## Calculated maximum atomic spin moment, formation energy and volume per atom for crystals that contain boron

The maximum atomic spin moment, formation energy and volume per atom of 15 crystals that contain boron were computed in VASP 6.6.1 at the PBE+U level and are listed here. Unlike the other columns, the mean atomic mass follows directly from the formula.

| crystal | structure | max. spin moment of an atom (μB) | mean atomic mass (u) | formation energy (eV/atom) | volume per atom (Å³) |
|---|---|---|---|---|---|
| Gd3Ni11Pd2B2 | Cmmm | 6.9 | 75.10 | −0.420 | 13.58 |
| GdFe2BC | Cmcm | 6.9 | 58.35 | −0.232 | 11.86 |
| CaGdNi8B2 | P6/mmm | 6.9 | 57.37 | −0.369 | 12.56 |
| GdRhB2 | Pnma | 6.9 | 70.44 | −0.647 | 12.95 |
| Eu5Ga2B8 | P4/mbm | 6.8 | 65.72 | −0.281 | 17.10 |
| Eu3Au7B2 | P6_3/mmc | 6.8 | 154.69 | −0.268 | 19.89 |
| EuFe6Co6B6 | R-3m | 6.7 | 47.66 | −0.230 | 10.29 |
| Eu3VB7 | Cmcm | 6.7 | 52.95 | −0.093 | 12.84 |
| MnFeBO4 | Pnma | 4.6 | 26.51 | −2.234 | 10.51 |
| MnFeB2O6 | P-1 | 4.3 | 22.84 | −2.332 | 9.39 |
| MgFeBO4 | Pnma | 4.3 | 22.14 | −2.556 | 9.91 |
| Fe5B3O9F | Cm | 3.8 | 26.37 | −2.172 | 10.66 |
| Rb3V3B2O12 | P31m | 0.0 | 31.14 | −2.459 | 16.01 |
| BaVBO5 | P3_221 | 0.0 | 34.88 | −2.903 | 14.54 |
| Cs3V3B2O12 | P-62m | 0.0 | 38.26 | −2.282 | 12.88 |

Crystals with a larger maximum atomic spin moment mostly have a higher formation energy as well. Compare Gd3Ni11Pd2B2 with EuFe6Co6B6: the maximum atomic spin moment is 6.9 μB against 6.7 μB, while the formation energy is −0.420 eV/atom against −0.230 eV/atom, so Gd3Ni11Pd2B2 has the lower formation energy despite the larger maximum atomic spin moment. CaGdNi8B2 is a further exception. Its maximum atomic spin moment is larger than that of Eu3VB7 (6.9 μB against 6.7 μB), yet its formation energy is lower than that of Eu3VB7 (−0.369 eV/atom against −0.093 eV/atom).